## Computed band gap and mean nearest-neighbour distance for films with (11-20) faces that contain fluorine

The table lists the band gap and mean nearest-neighbour distance of 8 films with (11-20) faces that contain fluorine, calculated with r2SCAN in the unnamed plane-wave code.

```
crystal              crystal structure                     film  band gap (eV)  mean nearest-neighbour distance (Å)
MnNiF6(11-20)                      R-3                    7.4 Å           0.00                                1.800
KSrCO3F(11-20)                   P-6m2                    5.2 Å           4.23                                1.826
BaNiF6(11-20)                     R-3m                   11.0 Å           1.85                                1.899
RbSbF6(11-20)                      R-3                    7.7 Å           6.43                                2.008
Ba3Ni3Br4F14(11-20)                  –  11 Å, Br at the surface           0.00                                2.011
Ba3Ni3Cl4F14(11-20)                  –  11 Å, Cl at the surface           0.00                                2.021
KNaY2F8(11-20)                       –   8 Å, Na at the surface           7.29                                2.225
Sr4Ca6S5F10(11-20)                   –  10 Å, Sr at the surface           3.22                                2.429
```

Averaged over the 4 crystals that contain nickel, the band gap is 0.46 eV, compared with 5.29 eV for the rest. In this table, the band gap and the mean nearest-neighbour distance show no clear relation.